Table of distance to the site's neighbours, change in volume per atom and maximum gap near the Fermi level for silicon-doped crystals

The table lists the distance to the site's neighbours, change in volume per atom and maximum gap near the Fermi level of 11 silicon-doped crystals. All values were calculated with r2SCAN in GPAW.

```
crystal	crystal structure	defect	mean distance to neighbours (Å)	change in volume (%)	max. gap near the Fermi level (eV)
AlIn3As2P2	Pmm2	Si-doped, cell of 32 atoms	2.55	0.5	0.949
Al2In2AsP3	Pm	Si-doped, cell of 32 atoms	2.48	-0.2	1.025
Al5InAs6	Cm	Si-doped, cell of 24 atoms	2.44	-0.1	1.107
Al2GaAs3	P3m1	Si-doped, cell of 24 atoms	2.43	0.0	1.385
Al2Ga3As5	R3m	Si-doped, cell of 30 atoms	2.41	0.2	0.921
Zn2PBr	P3m1	Si-doped, cell of 36 atoms	2.33	0.8	0.261
CdP2	I4_122	Si-doped, cell of 24 atoms	2.27	0.6	0.935
Al5InN6	P3m1	Si-doped, cell of 48 atoms	2.24	3.8	0.464
B3AsP2	Pmm2	Si-doped, cell of 24 atoms	2.21	4.0	1.027
B2PN	P-4m2	Si-doped, cell of 32 atoms	2.01	4.2	0.630
C	diamond	Si-doped, cell of 54 atoms	1.72	3.1	4.021
```

In most pairs of crystals, the one with the larger change in volume per atom has the smaller distance to the site's neighbours. Si-doped AlIn3As2P2 is an exception. Its change in volume per atom is larger than that of Si-doped Al5InAs6, 0.5 % against −0.1 %. Yet its distance to the site's neighbours is larger, 2.55 Å against 2.44 Å.